### On the minimum direct gaps of crystals of two elements

The following table gathers calculated minimum direct gaps for 18 crystals of two elements. The calculations were performed in SIESTA at the BLYP+D3(BJ) level. The mean atomic mass depends only on the formula and is therefore not a calculated quantity.

| crystal | structure | mean atomic mass (u) | minimum direct gap (eV) |
|---|---|---|---|
| CdSe | zinc blende | 95.69 | 0.659 |
| CdSe | wurtzite | 95.69 | 0.699 |
| Sr2Si | antifluorite | 67.78 | 0.913 |
| In2O3 | R-3 | 55.53 | 0.932 |
| ZnO | wurtzite | 40.69 | 1.083 |
| ZnSe | zinc blende | 72.18 | 1.387 |
| Mg3As2 | P-3m1 | 44.55 | 1.416 |
| Mg3Sb2 | P-3m1 | 63.29 | 1.482 |
| LiO | P6_3/mmc | 11.47 | 1.891 |
| AlSe | P6_3mc | 52.98 | 1.940 |
| AlP | zinc blende | 28.98 | 3.732 |
| LiN3 | R-3m | 12.24 | 3.740 |
| KN3 | R-3m | 20.28 | 4.329 |
| MgCl2 | R-3m | 31.74 | 5.563 |
| SiO2 | P6_222 | 20.03 | 5.729 |
| SiO2 | C2 | 20.03 | 6.053 |
| Al2O3 | R-3c | 20.39 | 6.189 |
| SiO2 | I4_1/amd | 20.03 | 6.527 |

The minimum direct gap and the mean atomic mass broadly move in opposite directions: where the one is larger, the other is usually lower. Compare Al2O3 with LiO: the minimum direct gap is larger for Al2O3 (6.189 eV, against 1.891 eV), whereas the mean atomic mass is higher (20.39 u, against 11.47 u).

Another case of this kind concerns Mg3Sb2 and ZnO. Although the minimum direct gap of Mg3Sb2 is larger (1.482 eV, as opposed to 1.083 eV for ZnO), its mean atomic mass is higher, namely 63.29 u against 40.69 u. The 4 crystals that contain selenium have a mean minimum direct gap of 1.171 eV, the remainder one of 3.541 eV. Of the crystals in the table, SiO2 (I4_1/amd) has the largest minimum direct gap, at 6.527 eV, and CdSe (zinc blende) the smallest, at 0.659 eV.